Computed densities of states near the Fermi level for a set of crystals that contain silicon

Listed below are 9 crystals that contain silicon together with their densities of states near the Fermi level, as calculated with PBE in SIESTA. The crystal structures had been relaxed beforehand with PBEsol. It should be kept in mind that the mean atomic mass follows from the formula alone and is not a computed result.

| crystal | structure | mean atomic mass (u) | DOS within 0.2 eV of the Fermi level (states/eV per atom) |
|---|---|---|---|
| Mg2ZnSi2 | P2/c | 34.0 | 0.25 |
| MnFe2Si | Heusler | 48.7 | 0.98 |
| TiPdSi2 | Pmn2_1 | 52.6 | 0.42 |
| Hf2ZnCuSi4 | P-4m2 | 74.8 | 0.14 |
| Si2C | P-3m1 | 22.7 | 0.22 |
| CoPtSi2 | Pmc2_1 | 77.5 | 0.23 |
| SiSn | Cm | 73.4 | 0.06 |
| TiW2Si5Ge | I4mm | 69.8 | 0.23 |
| ZrHf2NbSi4 | Pmmm | 81.7 | 0.49 |

Knowing the density of states near the Fermi level of a crystal here tells us little about its mean atomic mass, since the two do not appear to be related in any clear way. The density of states near the Fermi level is highest for MnFe2Si (0.98 states/eV per atom) and lowest for SiSn (0.06 states/eV per atom).